Minimum direct gap, transverse speed of sound and shear modulus of crystals that contain lithium

Below are the minimum direct gap, transverse speed of sound and shear modulus of 13 crystals that contain lithium. Each value comes from a PBE calculation carried out in SIESTA.

```
crystal    structure  minimum direct gap (eV)  transverse speed of sound (km/s)  shear modulus (GPa)
Na2LiAlF6      Fm-3m                     6.57                              3.51                 35.7
LiCl       rock salt                     6.25                              3.38                 23.3
Li2MoO4       spinel                     3.75                              3.12                 36.1
Li3NbS4        P-43m                     2.99                              2.00                  7.3
KLiS        P6_3/mmc                     2.79                              3.29                 20.0
RbLiS       P6_3/mmc                     2.42                              2.54                 17.3
Li2ZrN2        P-3m1                     2.38                              5.19                114.4
CsLiS       P6_3/mmc                     2.36                              2.24                 16.8
Li2PtH4       I4/mmm                     2.20                              1.75                 16.1
Li2SnN2        P-3m1                     1.68                              4.14                 86.2
LiRuN         P6_3mc                     0.96                              2.49                 32.6
Li5GaTeN2     P4/mmm                     0.72                              2.68                 21.0
Li2NiH4       I4/mmm                     0.70                              2.57                 14.4
```

Among these crystals, Li2PtH4 has the lowest transverse speed of sound, 1.75 km/s, and Li2ZrN2 the highest, 5.19 km/s. The shear modulus and the transverse speed of sound largely go together: a higher shear modulus usually comes with a higher transverse speed of sound.

One exception is LiRuN, which has a higher shear modulus than KLiS (32.6 GPa against 20.0 GPa) but a lower transverse speed of sound (2.49 km/s against 3.29 km/s). Averaged over the 4 crystals that contain nitrogen, the transverse speed of sound comes to 3.62 km/s. For the remaining crystals the mean is 2.71 km/s. The series KLiS 3.29 km/s, RbLiS 2.54 km/s, CsLiS 2.24 km/s changes only one element, each time for the next one down the group, and the transverse speed of sound drops with every step.